The table lists ionisation energy, mean nearest-neighbour distance, band gap and electron affinity for 11 films that contain oxygen, calculated with PBEsol in VASP 6.6.1.

| crystal | crystal structure | film | ionisation energy (eV) | mean nearest-neighbour distance (Å) | band gap (eV) | electron affinity (eV) |
|---|---|---|---|---|---|---|
| Al2O3(0001) | R-3c | 17.4 Å | 6.60 | 1.828 | 4.9 | 1.656 |
| ZrHfO4(010) | P2_1/c | 9.7 Å | 7.67 | 1.999 | 4.1 | 3.610 |
| Lu2O3(0001) | P-3m1 | 11.3 Å | 6.72 | 2.197 | 4.0 | 2.726 |
| SiGeO4(010) | Pc | 14.1 Å | 7.97 | 1.647 | 2.9 | 5.048 |
| Ga2SiGeO7(010) | Cm | 12.4 Å | 7.66 | 1.730 | 2.7 | 4.928 |
| AlGa2InO6(100) | – | 12 Å, In at the surface | 6.64 | 1.866 | 2.4 | 4.272 |
| ScTaO4(100) | I-4m2 | 5.9 Å | 6.34 | 1.931 | 2.3 | 4.091 |
| TiO2(110) | P4_2/mnm | 9.7 Å | 7.44 | 1.884 | 1.4 | 6.040 |
| GeSnO4(100) | I-4m2 | 5.8 Å | 6.42 | 1.885 | 1.2 | 5.183 |
| AlCuO2(100) | Pna2_1 | 10.4 Å | 5.27 | 1.771 | 1.2 | 4.067 |
| HfVO4(100) | Cmmm | 6.5 Å | 6.09 | 1.872 | 0.3 | 5.777 |

The electron affinity and the band gap tend to move in opposite directions: a larger electron affinity usually comes with a smaller band gap. An exception appears with SiGeO4(010) (electron affinity 5.048 eV, band gap 2.9 eV) and AlCuO2(100) (electron affinity 4.067 eV, band gap 1.2 eV): the crystal with the larger electron affinity, SiGeO4(010), has the larger band gap.